Overview of band gap and mean nearest-neighbour distance in crystals that contain oxygen

Here you will find 9 crystals that contain oxygen together with their band gap and mean nearest-neighbour distance. Every value comes from an r2SCAN calculation run in the unnamed code.

\begin{tabular}{lrr}
\hline
crystal & band gap (eV) & mean nearest-neighbour distance (Å) \\
\hline
ZrTiO4 (I4\_1/a) & 3.65 & 1.8952 \\
KScTi2O6 (P4/mmm) & 1.80 & 2.0566 \\
Ca3GeO (Pm-3m) & 0.24 & 2.5470 \\
MoTe3O12 (Pmm2) & 0.00 & 1.8628 \\
ZnCuPb2O4 (P4/mmm) & 0.00 & 2.0206 \\
Zr4NbO10 (Immm) & 0.00 & 2.1839 \\
TiNbPb2O6 (P4/mmm) & 0.00 & 2.1395 \\
Y2CuO4 (I4/mmm) & 0.00 & 2.1026 \\
ZnCu5O6 (Amm2) & 0.00 & 1.9563 \\
\hline
\end{tabular}

In this table, mean nearest-neighbour distance and band gap do not appear to be related in any clear way. Among the crystals in the table, Ca3GeO has the largest mean nearest-neighbour distance at 2.5470 Å, and MoTe3O12 has the smallest at 1.8628 Å.